### Table: band gap and volume per atom for crystals of space group P2/c

The table below lists the band gap and volume per atom of 15 crystals of space group P2/c, all calculated with PBEsol in the unnamed code.

| crystal | band gap (eV) | volume per atom (Å³) |
|---|---|---|
| Mg2ZnSi2 | 0.00 | 18.7 |
| TaAlO4 | 3.69 | 10.0 |
| HfTiO4 | 2.87 | 12.6 |
| Ta2Pd5Ir5 | 0.00 | 14.7 |
| TiSiGe | 0.00 | 14.6 |
| MgWSe4 | 0.00 | 23.1 |
| InAg2Sn | 0.00 | 20.6 |
| LaNbO4 | 3.38 | 13.5 |
| Mg2ZnSn2 | 0.00 | 23.3 |
| CuAuPd | 0.00 | 14.5 |
| CaCuAuSn2 | 0.00 | 22.4 |
| ZrTiSe4 | 0.00 | 23.3 |
| NiWSe4 | 0.00 | 18.5 |
| NbMoAs4 | 0.00 | 17.2 |
| ZrTiS4 | 0.00 | 20.9 |

Crystals that contain oxygen (3 of them) have a mean volume per atom of 12.0 Å³, compared with 19.3 Å³ for the others. On the whole, the volume per atom and the band gap move in opposite directions: a larger volume per atom tends to come with a smaller band gap. The trend breaks for LaNbO4 and HfTiO4. LaNbO4 has a volume per atom of 13.5 Å³ and HfTiO4 one of 12.6 Å³, yet the band gap is 3.38 eV for LaNbO4 and 2.87 eV for HfTiO4, so larger for LaNbO4.